The volume per atom and minimum direct gap shown here were obtained from PBE+D3(BJ) calculations in GPAW for 10 crystals of space group P3m1 that contain selenium. No calculation was needed for the mean atomic mass, as it was obtained from the formula of each crystal.

```
crystal       volume per atom (Å³)  mean atomic mass (u)  minimum direct gap (eV)
TiSn3Se3S5                  22.640                 66.77                      0.3
WMoTe2Se2                   21.816                115.49                      1.2
Mg2SeS                      23.979                 39.91                      2.9
Pt2Sn2SeS7                  20.338                 77.58                      1.2
Bi3As3Te4Se2                27.779                126.67                      0.2
ZrHf2Se5S                   23.837                 97.24                      0.9
LiInSe2                     25.477                 69.93                      0.2
ZrHfSnSe6                   24.758                 95.81                      0.9
Ga7InTe3Se5                 27.200                 86.28                      0.3
Ga8TeSe7                    25.277                 77.39                      0.6
```

Crystals with a larger volume per atom tended to have a smaller minimum direct gap. ZrHfSnSe6 and TiSn3Se3S5 went against this. With 24.758 Å³, ZrHfSnSe6 had a larger volume per atom than TiSn3Se3S5, which had 22.640 Å³. Even so, the minimum direct gap of ZrHfSnSe6, 0.9 eV, was larger than that of TiSn3Se3S5, 0.3 eV. Bi3As3Te4Se2 came out with the largest volume per atom, 27.779 Å³, and Pt2Sn2SeS7 with the smallest volume per atom, 20.338 Å³. For the 4 crystals that contain sulfur, the mean volume per atom came to 22.698 Å³, compared with 25.384 Å³ for all the others. Mg2SeS and ZrHf2Se5S had almost the same volume per atom (23.979 Å³ and 23.837 Å³), but their minimum direct gap differed clearly, at 2.9 eV and 0.9 eV.